Electron affinity, minimum direct gap and ionisation energy for a set of single layers

Using GPAW and PBEsol+D3(BJ), we calculated the electron affinity, minimum direct gap and ionisation energy of 9 single layers, and the table that follows lists them for each crystal. The crystal structures used here had been relaxed beforehand with r2SCAN+D3(BJ).

| crystal | electron affinity (eV) | minimum direct gap (eV) | ionisation energy (eV) |
|---|---|---|---|
| SnS2 | 5.23 | 1.82 | 6.79 |
| Bi2Se3 | 4.91 | 1.26 | 5.77 |
| Bi2Te3 | 4.50 | 1.22 | 5.42 |
| BiBr3 | 4.25 | 3.04 | 7.16 |
| AsPO4 | 3.85 | 4.43 | 8.28 |
| GeAsSe | 3.47 | 2.00 | 5.43 |
| AuBr | 3.34 | 1.98 | 5.32 |
| CaMg2Cl6 | 2.92 | 5.49 | 8.41 |
| SbAsO4 | 2.70 | 3.82 | 6.49 |

The electron affinity ranges from 2.70 eV for SbAsO4 up to 5.23 eV for SnS2. On the whole, the minimum direct gap falls as the electron affinity rises: where the electron affinity is larger, the minimum direct gap is usually smaller. Contrary to this tendency, SnS2 has a larger electron affinity than Bi2Te3 (5.23 eV against 4.50 eV), while its minimum direct gap is larger (1.82 eV against 1.22 eV). A further exception is BiBr3. Its electron affinity of 4.25 eV is larger than that of AuBr, which has 3.34 eV, but its minimum direct gap is larger, at 3.04 eV compared with 1.98 eV. If we split the table into the 3 crystals that contain bismuth and the remaining ones, the mean electron affinity is 4.55 eV for the first group and 3.58 eV for the second.